Crystals of space group Pm: volume per atom and formation energy

Ran 13 crystals of space group Pm in VASP 6.6.1 with PBE. The table lists the resulting volume per atom and formation energy. The mean atomic mass column comes from the formula, not from the calculations.

```
crystal        volume per atom (Å³)  mean atomic mass (u)  formation energy (eV/atom)
GaIn3Ag3Sb                     23.6                107.44                       0.040
Cu2Ag3PdSn2                    17.3                 99.32                      −0.055
AlIn5As4P2                     27.4                 80.23                      −0.266
Al2GaBSb4                      26.9                 77.69                       0.084
Pr3Mn9Ga2Ge3                   17.5                 74.97                       0.011
AlGaSbAs                       26.9                 73.35                      −0.251
Ti3Co2NiSi2Ge                  13.3                 49.88                      −0.734
ZrHfNb2O8                      11.3                 48.63                      −2.971
BaSr3Zr4O12                    14.4                 47.85                      −3.305
Y2AlGaN4                       14.8                 41.32                      −1.085
Mg3Zn5S8                       22.3                 41.02                      −0.995
Si3Ge2SnN8                     12.2                 32.88                      −0.415
ZrSi5N8                        11.7                 24.55                      −1.027
```

For formation energy, Al2GaBSb4 is at the top with 0.084 eV/atom and BaSr3Zr4O12 at the bottom with −3.305 eV/atom. Mean atomic mass and formation energy tend to rise together here. There are exceptions.

Not all pairs follow. For ZrHfNb2O8, mean atomic mass is 48.63 u and formation energy is −2.971 eV/atom. For Si3Ge2SnN8, mean atomic mass is 32.88 u and formation energy is −0.415 eV/atom. So the higher mean atomic mass comes with the lower formation energy here. The 3 crystals that contain zirconium average −2.434 eV/atom in formation energy. The others average −0.367 eV/atom.